**Point defects in crystals that contain tantalum: calculated distance to the site's neighbours and change in volume per atom**

Calculated values of distance to the site's neighbours and change in volume per atom are reported here for 15 point defects in crystals that contain tantalum. They were obtained with UPET at the PET-MAD-S 1.6 level.

| crystal | crystal structure | defect | mean distance to neighbours (Å) | change in volume (%) |
|---|---|---|---|---|
| TaNbN2 | P3m1 | 16.7% Mo | 2.192 | -0.4 |
| TaC | rock salt | Ti-doped, cell of 54 atoms | 2.208 | -0.3 |
| TaNb2C3 | P-3m1 | W-doped, cell of 24 atoms | 2.210 | -0.8 |
| TaSiC2 | R3m | P-doped, cell of 28 atoms | 2.280 | 3.3 |
| TaMoC2 | P-6m2 | 25% Nb | 2.290 | 0.1 |
| ZrTa5C6 | P-3m1 | N-doped, cell of 48 atoms | 2.309 | -0.2 |
| ZrTa2C3 | Pmmn | 8.33% N | 2.312 | -0.4 |
| HfTaC2 | P4/mmm | 6.25% N | 2.321 | -0.1 |
| TaBiSN2 | P-6m2 | 25% Pb | 2.368 | 1.0 |
| Ta2W3CN4 | P-6m2 | 25% O | 2.418 | 18.9 |
| LaTaO4 | Cmc2_1 | 6.25% Se | 2.545 | 5.2 |
| TiTaSi4 | Amm2 | 12.5% Ge | 2.604 | 1.6 |
| Ta2Si | I4/mcm | Ge-doped, cell of 24 atoms | 2.642 | 0.5 |
| TaAs2 | C2/m | 4.17% P | 2.672 | -0.5 |
| TaNb3 | Fm-3m | V-doped, cell of 32 atoms | 2.820 | -0.8 |

No clear relation between the distance to the site's neighbours and the change in volume per atom is apparent in this table.